### Films with (100) faces: band gap, mean nearest-neighbour distance, ionisation energy and surface energy

The table lists band gap, mean nearest-neighbour distance, ionisation energy and surface energy for 11 films with (100) faces. All values were obtained from HSE06 calculations in the unnamed code.

| crystal | crystal structure | film | band gap (eV) | mean nearest-neighbour distance (Å) | ionisation energy (eV) | surface energy (J/m²) |
|---|---|---|---|---|---|---|
| Ca2SnO4(100) | Pbam | 14.3 Å | 3.07 | 2.126 | 6.562 | 1.67 |
| Sr3SiO(100) | Pnma | 10.6 Å | 0.45 | 2.631 | 1.985 | 0.60 |
| Mg2CdSeS2(100) | Cmc2_1 | 18.5 Å | 3.50 | 2.457 | 6.780 | 0.55 |
| Sr5TeSe4(100) | I4/m | 5.0 Å | 3.20 | 3.009 | 5.016 | 0.49 |
| Ba2HfSe4(100) | I4/mmm | 10.2 Å | 1.98 | 2.767 | 4.995 | 0.34 |
| Zn4CdTeSe4(100) | Imm2 | 8.2 Å | 2.43 | 2.461 | 5.983 | 0.29 |
| SrS3(100) | Aea2 | 6.7 Å | 2.25 | 2.288 | 5.307 | 0.26 |
| GeSn4Te5(100) | I4 | 4.9 Å | 0.86 | 2.819 | 4.571 | 0.23 |
| CdSn4Se5(100) | I4/m | 9.3 Å | 1.02 | 2.733 | 4.611 | 0.21 |
| Ag2SnSeS2(100) | Cmc2_1 | 6.1 Å | 2.66 | 2.410 | 6.431 | 0.14 |
| CdHg2Se2S(100) | Cmc2_1 | 19.2 Å | 1.19 | 2.584 | 6.074 | 0.13 |

Where the band gap is larger, the ionisation energy is usually higher too. An exception is Sr5TeSe4(100), whose band gap of 3.20 eV exceeds that of CdHg2Se2S(100) (1.19 eV), yet whose ionisation energy (5.016 eV) is lower than that of CdHg2Se2S(100) (6.074 eV). The largest band gap in the table belongs to Mg2CdSeS2(100) (3.50 eV), the smallest to Sr3SiO(100) (0.45 eV).